### Computed density of states near the Fermi level and elastic constant C12 for a set of crystals that contain iron

This table gives density of states near the Fermi level and elastic constant C12 for 6 crystals that contain iron. The values are not measured. They were calculated with PBEsol, using VASP.

```
crystal             DOS within 0.2 eV of the Fermi level (states/eV per atom)  C12 (GPa)
GaFe (CsCl type)                                                        1.158      167.4
FeNi3 (Cu3Au type)                                                      0.748      177.1
TiTaFe2 (Heusler)                                                       0.782      166.4
Ti2Fe (I4/mcm)                                                          1.133      183.8
FeW3 (Fm-3m)                                                            0.610      226.6
FeB2 (P6/mmm)                                                           0.649      235.9
```

GaFe has the highest density of states near the Fermi level, 1.158 states/eV per atom. FeW3 has the lowest, 0.610 states/eV per atom. In general, the density of states near the Fermi level is lower where the elastic constant C12 is higher, although there are exceptions. GaFe and TiTaFe2 do not follow this tendency. GaFe has the higher elastic constant C12 (167.4 GPa against 166.4 GPa), but its density of states near the Fermi level is higher (1.158 states/eV per atom against 0.782 states/eV per atom).